This table collects calculated volume per atom and band gap for 13 crystals that contain silver, obtained with HSE06 as implemented in VASP. Unlike the other columns, the mean atomic mass follows from the formula alone and was not calculated.

\begin{tabular}{lrrr}
\hline
crystal & volume per atom (Å³) & band gap (eV) & mean atomic mass (u) \\
\hline
Cd2CuAg3I8 (C2) & 38.4 & 2.8 & 116.2 \\
NbAg3Te3Se (Ima2) & 33.2 & 1.8 & 109.8 \\
Mg2InAgSe4 (I-42m) & 27.2 & 2.2 & 73.4 \\
AgSbS2 (Pnma) & 24.0 & 2.0 & 73.4 \\
AlAgSe2 (R-3m) & 23.3 & 1.8 & 73.2 \\
CdAg2GeS4 (Pmn2\_1) & 23.2 & 1.8 & 66.1 \\
CuAg3Sb4S8 (Pm) & 23.1 & 1.8 & 70.7 \\
MgAgSb (half-Heusler) & 23.0 & 0.0 & 84.6 \\
AgGaS2 (P-4m2) & 21.6 & 1.8 & 60.4 \\
AlGaAg2S4 (P222\_1) & 21.5 & 2.7 & 55.1 \\
ZnAg2SiS4 (I-4) & 21.0 & 2.8 & 54.7 \\
BeAg2SiS4 (I-4) & 19.2 & 3.4 & 47.6 \\
Sr2AgAuO4 (C2/m) & 15.7 & 2.7 & 68.0 \\
\hline
\end{tabular}

For volume per atom, the extremes are Cd2CuAg3I8 with 38.4 Å³ and Sr2AgAuO4 with 15.7 Å³. Crystals with a larger volume per atom mostly have a higher mean atomic mass as well. For AlAgSe2 and MgAgSb, the tendency is reversed. Although AlAgSe2 has the larger volume per atom (23.3 Å³ against 23.0 Å³), its mean atomic mass of 73.2 u is lower than that of MgAgSb, 84.6 u.